Calculations with PBEsol+D3(BJ) in GPAW gave lattice parameter a and density for 18 crystals of space group P3m1 that contain arsenic, as tabulated below. Mean atomic mass comes directly from the chemical formula, not from the calculations.

\begin{tabular}{lrrr}
\hline
crystal & mean atomic mass (u) & a (Å) & density (g/cm³) \\
\hline
AlIn2AsN2 & 59.9 & 3.19 & 6.08 \\
B3SbAsP & 43.3 & 3.40 & 5.17 \\
GaB2As3 & 52.7 & 3.54 & 5.44 \\
Al2GaAsP2 & 43.4 & 3.89 & 3.46 \\
Ga3AsP2 & 57.7 & 3.89 & 4.59 \\
GaAlAs2 & 61.6 & 3.97 & 4.58 \\
Al2GaAs3 & 58.1 & 3.99 & 4.31 \\
Ga3SbAsP & 72.8 & 4.03 & 5.19 \\
Al3SbAsP & 51.4 & 4.04 & 3.66 \\
AlIn2AsP2 & 65.6 & 4.06 & 4.57 \\
Ga2InAs3 & 79.8 & 4.07 & 5.53 \\
GaInAs2 & 83.6 & 4.11 & 5.60 \\
AlGaSbAs & 73.3 & 4.12 & 4.88 \\
GaIn5As3P3 & 80.1 & 4.13 & 5.31 \\
GaIn2As3 & 87.4 & 4.17 & 5.65 \\
Al3Sb2As & 66.6 & 4.20 & 4.21 \\
Al3Bi2As & 95.6 & 4.28 & 5.71 \\
In3SbAsP & 95.4 & 4.30 & 5.62 \\
\hline
\end{tabular}

Crystals with a larger lattice parameter a mostly have a higher mean atomic mass as well. Al3SbAsP and AlIn2AsN2 do not fit this pattern. Lattice parameter a is larger for Al3SbAsP (4.04 Å against 3.19 Å), while its mean atomic mass is lower (51.4 u against 59.9 u). Lattice parameter a shows no steady trend down the group: B3SbAsP 3.40 Å, Al3SbAsP 4.04 Å, Ga3SbAsP 4.03 Å, In3SbAsP 4.30 Å. In3SbAsP has the largest lattice parameter a, 4.30 Å, and AlIn2AsN2 the smallest, 3.19 Å. For Al3SbAsP and Ga2InAs3, lattice parameter a is nearly equal at 4.04 Å and 4.07 Å, while mean atomic mass differs clearly, 51.4 u against 79.8 u.